Results for crystals of space group C2/c: density, effective hole mass, mean nearest-neighbour distance and band gap

I've put the density, effective hole mass, mean nearest-neighbour distance and band gap of 8 crystals of space group C2/c into the table below. The figures come from PBE calculations run in VASP.

```
crystal,density (g/cm³),hole mass (mₑ),mean nearest-neighbour distance (Å),band gap (eV)
Nb2O5,5.1,4.247,1.8642,2.5
Ca3Al2N4,3.1,0.791,2.0957,2.5
ScAlInN3,5.7,0.553,2.1481,2.0
Ca3Ga2N4,4.2,0.543,2.1341,1.9
NaSbO2,4.5,1.077,2.0849,1.5
Mg3Ga2N4,4.2,0.374,2.0259,1.4
Ca3In2N4,4.6,0.396,2.2665,0.8
Sc2AlN3,4.1,0.412,2.1396,0.6
```

On the whole, crystals with a larger band gap also have a larger effective hole mass, though not without exceptions. The trend breaks down for ScAlInN3 and NaSbO2. Although ScAlInN3 has the larger band gap of the two (2.0 eV and 1.5 eV), its effective hole mass is smaller than that of NaSbO2 (0.553 mₑ and 1.077 mₑ).

Mg3Ga2N4 is another exception: its band gap is larger than that of Sc2AlN3 (1.4 eV against 0.6 eV), yet its effective hole mass is smaller (0.374 mₑ against 0.412 mₑ). Going down the group in the series Ca3Al2N4 0.791 mₑ, Ca3Ga2N4 0.543 mₑ, Ca3In2N4 0.396 mₑ, the effective hole mass falls at every step.